# Calculated formation energy and Young's modulus for crystals that contain titanium

The values in the table are computed ones: the formation energy and Young's modulus of 7 crystals that contain titanium, from PW91 runs in SIESTA 5.4.2.

| crystal | structure | formation energy (eV/atom) | Young's modulus (GPa) |
|---|---|---|---|
| BaTiO3 | cubic perovskite | -3.303 | 274.26 |
| BaCaTi2O6 | P4mm | -3.359 | 96.96 |
| Li4ZrTi3 | I4mm | 0.107 | 44.73 |
| TiIrO4 | Cmmm | -1.983 | 254.78 |
| Li2ZrTi | Imma | 0.104 | 43.25 |
| TiZn | R-3m | -0.042 | 94.19 |
| Li4Zr3Ti | I4mm | 0.099 | 42.40 |

Most crystals with a higher Young's modulus show a lower formation energy, but this holds as a tendency rather than a rule. Compare Li4ZrTi3 with Li4Zr3Ti. Although Li4ZrTi3 has a higher Young's modulus (44.73 GPa versus 42.40 GPa), its formation energy is higher (0.107 eV/atom versus 0.099 eV/atom).